Crystals of two elements: density and band gap

We ran PBE+D3 calculations in CP2K for 11 crystals of two elements. The table shows the resulting density and band gap.

```
crystal     structure  density (g/cm³)  band gap (eV)
LiCl      zinc blende              1.8            6.0
LiCl        CsCl type              2.0            4.4
CsCl      zinc blende              2.3            4.2
CaS         rock salt              2.6            2.6
Na2Se    antifluorite              2.6            2.0
CeO2         fluorite              7.1            1.9
MgTe           P6_422              4.2            1.4
AgBr      zinc blende              5.2            1.0
ZnO       zinc blende              5.5            0.6
InSe              R3m              5.3            0.2
CaHg        CsCl type              7.6            0.0
```

A larger band gap mostly goes with a lower density here. The tendency does not hold for CeO2 compared with AgBr. CeO2 has the larger band gap, 1.9 eV against 1.0 eV. Its density of 7.1 g/cm³ is still higher than the 5.2 g/cm³ of AgBr. CaHg has the highest density here (7.6 g/cm³). LiCl (zinc blende) has the lowest (1.8 g/cm³).